For 13 films that contain gallium, the surface energy and work function were calculated with PBEsol in GPAW 26.7.0. The results are given below.

```
crystal            crystal structure    film  surface energy (J/m²)  work function (eV)
Nb4GaSe8(001)                  F-43m   5.2 Å                   0.46                 4.9
Ta2AlGa(110)                    Pmmm  11.6 Å                   1.86                 4.7
Ga2Cu(110)              antifluorite   8.1 Å                   1.08                 4.6
TiGaSb(100)                     Fdd2   3.9 Å                   1.25                 4.5
Al2Ga(001)                      C2/c   4.6 Å                   0.81                 4.3
ZnGa2Ni(10-10)                 P-3m1  13.3 Å                   1.04                 4.3
Al2GaInTe3Se(010)               Immm  14.6 Å                   0.33                 4.1
Zr2GaSb(010)                    Amm2   3.9 Å                   1.81                 4.1
LiGaPd2(110)                 Heusler   6.3 Å                   1.22                 4.1
Ga3SbS4(100)                  I4/mmm   5.4 Å                   0.23                 4.0
Zr3Ga2(100)                   P4/mbm  10.9 Å                   2.20                 3.7
BaGaAg2(11-20)                  R-3m   6.9 Å                   0.74                 3.3
Ca2GaAg(010)                    Amm2   6.1 Å                   0.76                 3.2
```

The work function and the surface energy show no clear relation in this table. Across the table, Nb4GaSe8(001) is at the top end of the work function range with 4.9 eV, and Ca2GaAg(010) is at the bottom end with 3.2 eV.